For each of 14 sheets that contain sulfur, we calculated the work function and density of states near the Fermi level with PBE, using CP2K, and the results are collected in the table below. The structures themselves come from an earlier relaxation with PBE+D3(BJ), not from the method used for the properties.

| crystal | form | work function (eV) | DOS within 0.2 eV of the Fermi level (states/eV per atom) |
|---|---|---|---|
| NbS2 | 4 layers | 6.2 | 0.83 |
| TaNbS2O2 | 2 layers | 6.1 | 0.41 |
| NbSnS4 | single layer | 5.8 | 0.45 |
| LuTaSe2S2 | 2 layers | 5.7 | 0.12 |
| TaNbPdS6 | 2 layers | 5.7 | 0.15 |
| NbSbS4 | 3 layers | 5.6 | 0.17 |
| Nb2NiS5 | single layer | 5.5 | 0.22 |
| Ta2CS2 | 2 layers | 5.5 | 0.26 |
| HfNbS4 | 2 layers | 5.4 | 0.41 |
| Ta2SiS2 | single layer | 5.1 | 0.34 |
| Hf3TaSe7S | single layer | 5.0 | 0.32 |
| Ti4Te6SeS | single layer | 4.9 | 0.43 |
| HfTaTe2S2 | single layer | 4.6 | 0.52 |
| ReMoS4 | 3 layers | 4.4 | 0.45 |

If you compare the work function with the density of states near the Fermi level crystal by crystal, no clear trend appears.